# Minimum direct gap and formation energy of crystals that contain hafnium

Listed here are 9 crystals that contain hafnium together with their minimum direct gap and formation energy. The calculations used PBEsol as implemented in Quantum ESPRESSO 7.5. Unlike the other columns, the mean atomic mass needs no calculation beyond the formula.

| crystal | structure | minimum direct gap (eV) | mean atomic mass (u) | formation energy (eV/atom) |
|---|---|---|---|---|
| ZrHf2O6 | I4/mmm | 3.6 | 60.5 | −3.5535 |
| HfSi5N8 | I-4 | 3.5 | 30.8 | −1.1545 |
| HfTiO4 | P4/nbm | 3.1 | 48.4 | −3.3766 |
| ZrHfSn2O8 | P422 | 3.0 | 52.9 | −2.6009 |
| Sr2HfPbO6 | P4/m | 1.8 | 65.7 | −2.6212 |
| Hf2TiO6 | Immm | 1.7 | 55.6 | −3.3163 |
| Hf2SnPbO6 | Amm2 | 1.7 | 77.9 | −2.6235 |
| NaHf2BiO6 | Fm-3m | 1.0 | 68.5 | −2.5561 |
| SrHf2PbSe6 | Amm2 | 0.5 | 112.6 | −1.2100 |

On the whole, minimum direct gap runs against mean atomic mass: where the mean atomic mass is higher, the minimum direct gap tends to be smaller. Compare ZrHf2O6 with HfTiO4. ZrHf2O6 has the higher mean atomic mass, 60.5 u against 48.4 u, and still its minimum direct gap of 3.6 eV is larger than the 3.1 eV of HfTiO4.

A mean minimum direct gap of 1.3 eV holds for the 3 crystals that contain lead, against 2.6 eV for the rest. At the top of the range in minimum direct gap stands ZrHf2O6 with 3.6 eV. At the bottom stands SrHf2PbSe6 with 0.5 eV.